Calculated mean nearest-neighbour distance, formation energy and bulk modulus for crystals of space group Pm-3m

This data set lists the mean nearest-neighbour distance, formation energy and bulk modulus of 15 crystals of space group Pm-3m, all calculated with PBEsol in Quantum ESPRESSO 7.5.

| crystal | mean nearest-neighbour distance (Å) | formation energy (eV/atom) | bulk modulus (GPa) |
|---|---|---|---|
| AlFe3H | 1.97 | -0.21 | 201.00 |
| Zn3CdO4 | 2.20 | -1.19 | 173.62 |
| TaNb3C4 | 2.22 | -0.66 | 327.28 |
| Hf4C3N | 2.29 | -1.31 | 264.74 |
| Sc4C3N | 2.29 | -0.65 | 175.20 |
| Na4HF3 | 2.33 | -2.10 | 42.14 |
| Ni3IrSi8 | 2.35 | -0.49 | 175.05 |
| Zr4PN3 | 2.38 | -1.51 | 216.09 |
| Ba3PbF8 | 2.60 | -3.50 | 65.00 |
| Ca3SnSe | 2.92 | -0.97 | 37.23 |
| ScPb3Se4 | 2.98 | -0.68 | 58.62 |
| Ca4TeSe3 | 2.99 | -1.91 | 48.37 |
| SnPb3Se4 | 3.03 | -0.50 | 54.94 |
| K4Cl3F | 3.04 | -2.12 | 20.61 |
| Sn3PbTe4 | 3.16 | -0.31 | 47.67 |

The bulk modulus ranges from 20.61 GPa for K4Cl3F to 327.28 GPa for TaNb3C4. There is a tendency, with some exceptions, for the bulk modulus to be lower in crystals where the mean nearest-neighbour distance is larger. Not every pair follows the trend. Zr4PN3, whose mean nearest-neighbour distance is larger than that of Zn3CdO4 (2.38 Å versus 2.20 Å), has a bulk modulus of 216.09 GPa, which is higher than the 173.62 GPa found for Zn3CdO4. Sc4C3N and Na4HF3 are a useful pair to compare. Their mean nearest-neighbour distance is nearly equal, 2.29 Å and 2.33 Å, while the bulk modulus differs clearly, 175.20 GPa and 42.14 GPa. For the 3 crystals in the table that contain carbon, the bulk modulus averages 255.74 GPa, while the remaining crystals average 95.03 GPa.